This table holds calculated volume per atom and band gap for 11 crystals that contain fluorine. The calculations used r2SCAN as implemented in the unnamed code. Mean atomic mass is taken from the formula, not from the calculations.

```
crystal,mean atomic mass (u),volume per atom (Å³),band gap (eV)
Cd3Br2Cl2F2 (Fmmm),67,28.56,2.95
CaHfF6 (Fm-3m),42,19.23,8.25
BaF2 (P-62m),58,17.75,7.09
Ba3In2O5F2 (I4/mmm),63,16.70,2.42
RbSrCO3F (P-6m2),36,16.60,4.77
SrF2 (fluorite),42,16.18,7.60
RbAgB2F8 (Amm2),31,15.67,4.31
Li2ClF (P3m1),17,15.01,5.93
Li4Cl3F (Pm-3m),19,14.89,6.63
CaZnF4 (P4/mmm),30,11.82,5.08
ZnF2 (P4_2/mnm),34,11.53,4.28
```

Cd3Br2Cl2F2 has the largest volume per atom in the table (28.56 Å³), and ZnF2 has the smallest volume per atom (11.53 Å³). In most cases, the mean atomic mass is higher where the volume per atom is larger. Li2ClF has a larger volume per atom than ZnF2 (15.01 Å³ against 11.53 Å³). Its mean atomic mass is nevertheless lower: 17 u against 34 u. Ba3In2O5F2 and RbSrCO3F have nearly the same volume per atom (16.70 Å³ and 16.60 Å³) but clearly different mean atomic mass (63 u and 36 u).